### Volume per atom and formation energy in crystals of three elements

This entry lists 13 crystals of three elements together with their volume per atom and formation energy, which I obtained from PBE calculations in VASP 6.6.1. The mean atomic mass is determined by the formula and is not a computed result.

```
crystal,mean atomic mass (u),volume per atom (Å³),formation energy (eV/atom)
CdIBr (P4/nmm),106.4,33.1,-0.47
CaSn2Pb (P4/mmm),121.2,28.4,-0.36
La6CoHg22 (Fm-3m),182.9,26.9,-0.25
Lu4CoNi2 (P-3),125.2,20.0,-0.36
Nb3SnS8 (P-4m2),54.5,19.8,-0.52
In4B3P7 (Cm),50.6,19.0,-0.03
Tb2Al10Co (I4/mmm),49.7,18.9,-0.31
GeSn6C5 (Cm),70.4,18.3,0.77
HfPbO3 (Cmcm),86.7,14.1,-2.58
Tb2FeC4 (Ibam),60.2,13.1,-0.29
SiPbB12 (P4/mmm),26.1,10.4,0.29
ErCrC4 (Pbam),44.6,10.3,0.40
NaLi4F5 (R-3m),14.6,9.2,-2.89
```

Where the mean atomic mass is higher, the volume per atom tends to be larger too, with some exceptions. HfPbO3 does not fit this: its mean atomic mass is higher than that of Nb3SnS8 (86.7 u against 54.5 u), yet its volume per atom is smaller (14.1 Å³ against 19.8 Å³). Of all entries, CdIBr comes out with the largest volume per atom (33.1 Å³), while NaLi4F5 has the smallest (9.2 Å³).